# Table of effective hole mass and band gap for crystals of three elements

Calculations with r2SCAN+rVV10 in VASP supplied the effective hole mass and band gap of the 9 crystals of three elements shown in the table. The crystal structures were relaxed beforehand with PBEsol. The mean atomic mass is determined by the formula and is independent of the calculations.

```
crystal	structure	mean atomic mass (u)	hole mass (mₑ)	band gap (eV)
Al5GaN6	P3m1	24.1	0.758	3.977
Mg4Ga2O7	P6_3/mmc	26.8	2.654	3.146
ScNbO4	I-4m2	33.6	1.764	2.518
ScGaN2	P3m1	35.7	0.672	1.345
LaScO3	P3m1	46.4	1.984	3.986
AlGa5P6	P3m1	46.8	0.303	1.692
MnWO4	P2/c	50.5	0.950	1.155
HfSn3O8	Immm	55.2	1.571	2.353
SrWO4	I4_1/a	55.9	2.451	4.727
```

The effective hole mass is largest for Mg4Ga2O7, with 2.654 mₑ, and smallest for AlGa5P6, with 0.303 mₑ. The effective hole mass and the band gap tend to rise together in this table. Take Mg4Ga2O7 and LaScO3. The effective hole mass of Mg4Ga2O7 is larger, 2.654 mₑ against 1.984 mₑ, but its band gap, 3.146 eV, is smaller than that of LaScO3, 3.986 eV.